Table of work function and density of states near the Fermi level for films with (100) faces

Listed here are 11 films with (100) faces together with their work function and density of states near the Fermi level. All values were obtained from r2SCAN calculations carried out in VASP 6.6.1. The geometries come from an earlier relaxation with PBEsol.

\begin{tabular}{lrrrr}
\hline
crystal & crystal structure & film & work function (eV) & DOS within 0.2 eV of the Fermi level (states/eV per atom) \\
\hline
TiW(100) & Cmmm & 11.0 Å & 3.8 & 1.2 \\
Zr4ZnPt(100) & C2/m & 10.9 Å & 3.9 & 1.1 \\
TaMoN(100) & P4/nmm & 6.1 Å & 3.8 & 0.6 \\
Ta5NbC6(100) & C2/m & 4.7 Å & 4.1 & 0.6 \\
Ti2SiGe(100) & C2/m & 6.5 Å & 3.6 & 0.6 \\
Ta3NbN4(100) & Imm2 & 5.9 Å & 4.4 & 0.6 \\
NbPSe(100) & Immm & 6.9 Å & 4.9 & 0.5 \\
TaNb3N4(100) & Imm2 & 7.3 Å & 4.3 & 0.5 \\
Nb2GeAsP2(100) & – & 8 Å, Ge at the surface & 3.9 & 0.4 \\
InNiPdSb(100) & – & 7 Å, In at the surface & 4.5 & 0.4 \\
SrSnP(100) & – & 9 Å, Sn at the surface & 3.3 & 0.3 \\
\hline
\end{tabular}

Among these crystals, NbPSe(100) shows the largest work function (4.9 eV), while SrSnP(100) shows the smallest (3.3 eV). Within this set, the density of states near the Fermi level does not follow the work function in any recognizable way.